We calculated the net spin moment per atom and volume per atom of 17 crystals of space group R-3m that contain iron with PBEsol, using the unnamed code. The results are collected in the table. The mean atomic mass is given by the formula of each crystal and was not computed.

| crystal | net moment per atom (μB) | mean atomic mass (u) | volume per atom (Å³) |
|---|---|---|---|
| FeCo2Au4 | 0.9 | 137 | 14.7 |
| LiDy4Cd2Fe | 2.6 | 117 | 23.5 |
| FeCo2Pd4 | 1.1 | 86 | 13.2 |
| Fe2Ni2Ir | 1.2 | 84 | 11.6 |
| GdFe3 | 2.9 | 81 | 14.2 |
| Fe6CoPt | 2.3 | 74 | 11.8 |
| Nb6Fe7 | 0.5 | 73 | 13.5 |
| MnFe2Ni12Pt | 1.0 | 67 | 11.0 |
| AlFe2Sn | 0.1 | 64 | 13.0 |
| YFe3 | 1.2 | 64 | 14.2 |
| AlInFe2Co4 | 1.3 | 61 | 11.9 |
| FeCo2Ni4 | 1.2 | 58 | 10.5 |
| MnFe2CoNi12 | 1.1 | 58 | 10.6 |
| Fe2Ni5 | 1.1 | 58 | 10.6 |
| LiFe6Ge4 | 0.8 | 58 | 12.2 |
| Li2FeCoO4 | 0.1 | 24 | 7.9 |
| LiFeO2 | 0.2 | 24 | 7.9 |

- In most cases, the crystals with a larger volume per atom are also those with a higher mean atomic mass.
- Compare YFe3 with Fe2Ni2Ir. The volume per atom of YFe3 is larger (14.2 Å³ against 11.6 Å³), while its mean atomic mass is lower (64 u against 84 u), contrary to the tendency.
- We also find the tendency broken for LiFe6Ge4 relative to MnFe2Ni12Pt. Even though the volume per atom of LiFe6Ge4 is larger (12.2 Å³, against 11.0 Å³ for MnFe2Ni12Pt), the computed mean atomic mass of LiFe6Ge4, 58 u, is lower than the 67 u obtained for MnFe2Ni12Pt.